# The electron affinity and mean nearest-neighbour distance of films with (110) faces

The table lists the electron affinity and mean nearest-neighbour distance of 13 films with (110) faces, calculated with PBE in SIESTA 5.4.2.

| crystal | crystal structure | film | electron affinity (eV) | mean nearest-neighbour distance (Å) |
|---|---|---|---|---|
| Ti4SeO7(110) | – | 13 Å, Se at the surface | 5.4 | 1.960 |
| In2Si2O7(110) | C2/m | 10.5 Å | 5.3 | 1.750 |
| TiO2(110) | – | 13 Å, O at the surface | 5.2 | 1.865 |
| Mg2BeHgS4(110) | – | 11 Å, Be at the surface | 5.0 | 2.474 |
| InN(110) | zinc blende | 14.1 Å | 4.8 | 2.174 |
| AlP(110) | zinc blende | 11.7 Å | 4.3 | 2.372 |
| ZnSnSb2(110) | – | 9 Å, Sb at the surface | 4.2 | 2.726 |
| Pb2TeS(110) | P4/mmm | 9.5 Å | 4.0 | 3.027 |
| TiC(110) | zinc blende | 8.3 Å | 3.0 | 2.001 |
| ZrO2(110) | I4_1/amd | 4.3 Å | 2.5 | 1.983 |
| SrCaPBr(110) | P4/mmm | 6.1 Å | 2.0 | 2.973 |
| NaBr(110) | rock salt | 4.3 Å | 1.8 | 2.819 |
| BaTe(110) | rock salt | 4.9 Å | 1.2 | 3.327 |

Of the crystals in the table, Ti4SeO7(110) has the largest electron affinity (5.4 eV) and BaTe(110) has the smallest electron affinity (1.2 eV). On the whole, the mean nearest-neighbour distance and the electron affinity move in opposite directions: where the mean nearest-neighbour distance is larger, the electron affinity is mostly smaller. Not every pair follows the tendency. Mg2BeHgS4(110) has the larger mean nearest-neighbour distance (2.474 Å, compared with 1.983 Å for ZrO2(110)), yet its electron affinity is larger (5.0 eV, compared with 2.5 eV).